### Computed formation energy, volume per atom and density for crystals of three elements

The table lists the formation energy, volume per atom and density of 19 crystals of three elements, calculated with PBEsol in VASP. The listed mean atomic mass derives from composition alone, not from the calculations.

\begin{tabular}{lrrrrr}
\hline
crystal & structure & formation energy (eV/atom) & volume per atom (Å³) & mean atomic mass (u) & density (g/cm³) \\
\hline
HfTaNi2 & P4/mmm & -0.2553 & 14.8 & 119.2 & 13.391 \\
TiInAu2 & Heusler & -0.3351 & 17.6 & 139.2 & 13.097 \\
YPbBi2 & P4/mmm & -0.4039 & 28.7 & 178.5 & 10.341 \\
TiTaCu6 & Pmm2 & -0.0081 & 12.7 & 76.3 & 9.986 \\
CuPd5Sn6 & P-3m1 & -0.4690 & 19.5 & 109.0 & 9.284 \\
FeCo2Ni & I-4m2 & -0.0146 & 10.6 & 58.1 & 9.135 \\
Co4OsN4 & P-43m & 0.2412 & 9.9 & 53.6 & 8.983 \\
B3Bi3N8 & P-6 & 0.4771 & 11.5 & 55.1 & 7.949 \\
Pd4TeSe7 & P3m1 & -0.3363 & 19.8 & 92.2 & 7.721 \\
LiPbN & P4\_2/mmc & 0.1611 & 16.6 & 76.0 & 7.615 \\
Al3CuRu2 & Cmmm & -0.5954 & 13.1 & 57.8 & 7.349 \\
Ga2MoB2 & Imm2 & 0.1068 & 12.3 & 51.4 & 6.951 \\
YGa3Ni & Cmmm & -0.5361 & 17.6 & 71.4 & 6.748 \\
MnInO3 & Cm & -1.6878 & 11.4 & 43.6 & 6.317 \\
Co2NiSi6 & Cmcm & -0.5704 & 12.6 & 38.3 & 5.056 \\
CdSiP2 & I-42d & -0.2027 & 20.9 & 50.6 & 4.012 \\
Mg5Ga2In & C222 & -0.0842 & 20.5 & 47.0 & 3.803 \\
AlInP2 & Cm & -0.3698 & 22.8 & 50.9 & 3.716 \\
GeSnO4 & P-6m2 & -1.4117 & 24.6 & 42.6 & 2.871 \\
\hline
\end{tabular}

The mean atomic mass is usually higher where the density is higher. Compared with YGa3Ni, Co4OsN4 has a higher density (8.983 g/cm³ versus 6.748 g/cm³) and yet a lower mean atomic mass (53.6 u versus 71.4 u).

Although the atoms of YGa3Ni are heavier, its density is below that of Co4OsN4. Its volume per atom of 17.6 Å³, compared with 9.9 Å³ for Co4OsN4, accounts for this. HfTaNi2 has the highest density (13.391 g/cm³) and GeSnO4 the lowest density (2.871 g/cm³).